The table below lists the electron affinity, ionisation energy and band gap of 7 films that contain sulfur, all calculated with WC in PySCF. The crystal structures were relaxed beforehand with PBE.

| crystal | crystal structure | film | electron affinity (eV) | ionisation energy (eV) | band gap (eV) |
|---|---|---|---|---|---|
| In2S3(10-11) | R-3c | 11.0 Å | 5.459 | 6.252 | 0.79 |
| Ge4SnTe4S(010) | Cm | 6.3 Å | 4.269 | 4.918 | 0.65 |
| BaAg2SnS4(001) | I222 | 12.5 Å | 4.246 | 5.041 | 0.79 |
| Ge2TeS(010) | Cm | 6.0 Å | 4.147 | 4.975 | 0.83 |
| Zn3Se2S(110) | – | 12 Å, S at the surface | 4.108 | 5.615 | 1.51 |
| GeSnTeS(010) | Cm | 8.4 Å | 3.896 | 4.711 | 0.82 |
| Li2S(110) | antifluorite | 4.0 Å | 1.716 | 5.320 | 3.60 |

On the whole, crystals with a larger band gap have a smaller electron affinity, though there are exceptions. In2S3(10-11) does not fit this tendency: its band gap is larger than that of Ge4SnTe4S(010) (0.79 eV against 0.65 eV), yet its electron affinity is larger (5.459 eV against 4.269 eV). The largest electron affinity in the table belongs to In2S3(10-11), at 5.459 eV, and the smallest to Li2S(110), at 1.716 eV.